# Density of states near the Fermi level and maximum atomic spin moment for a set of point defects in crystals that contain iron

We report calculated density of states near the Fermi level and maximum atomic spin moment for 13 point defects in crystals that contain iron. Calculations used PBEsol in VASP 6.6.1. The calculations used structures relaxed at the PBE level.

| crystal | crystal structure | defect | DOS within 0.4 eV of the Fermi level (states/eV per atom) | max. spin moment of an atom (μB) |
|---|---|---|---|---|
| FeNi4Ir2Ge | Pmmm | 25% Cu, −0.5% biaxial strain in the (100) plane | 0.857 | 2.9 |
| Fe2CoPd | P4/mmm | 25% Cu | 0.843 | 2.8 |
| ScFeGe | P-62m | Ge vacancy (next to 3 Fe and 6 Sc), cell of 26 atoms | 0.988 | 2.3 |
| VFeCoSi | F-43m | Co-on-Fe antisite, cell of 32 atoms | 0.697 | 1.1 |
| FeMoAs2 | Pmn2_1 | 25% W | 0.715 | 1.9 |
| Fe3Sn | P6_3/mmc | 25% Zn | 0.743 | 2.3 |
| MnFe2Pt | Pmm2 | 25% Pb | 1.064 | 3.3 |
| Mn2FeCo3Ni6 | Pmm2 | 16.7% Li | 1.113 | 3.2 |
| FeNiB2 | Pmn2_1 | 25% Mn | 0.529 | 1.2 |
| FePt3 | P4/mmm | Au-doped, cell of 32 atoms | 0.983 | 3.3 |
| Ti2MnFe | P4/mmm | Au-doped, +1.5% biaxial strain in the (001) plane, cell of 32 atoms | 0.711 | 0.7 |
| Fe5Co2 | Fmmm | 25% Zn | 0.933 | 2.6 |
| HfFe2 | cubic Laves | Fe vacancy, cell of 23 atoms | 0.933 | 1.8 |

In most cases the density of states near the Fermi level is higher where the maximum atomic spin moment is larger. Compared with the Ge vacancy in ScFeGe, FeNi4Ir2Ge with 25% Cu has a larger maximum atomic spin moment (2.9 μB against 2.3 μB), while its density of states near the Fermi level is lower (0.857 states/eV per atom against 0.988 states/eV per atom). The density of states near the Fermi level of Mn2FeCo3Ni6 with 16.7% Li, 1.113 states/eV per atom, is the maximum of the set. The minimum, 0.529 states/eV per atom, belongs to FeNiB2 with 25% Mn.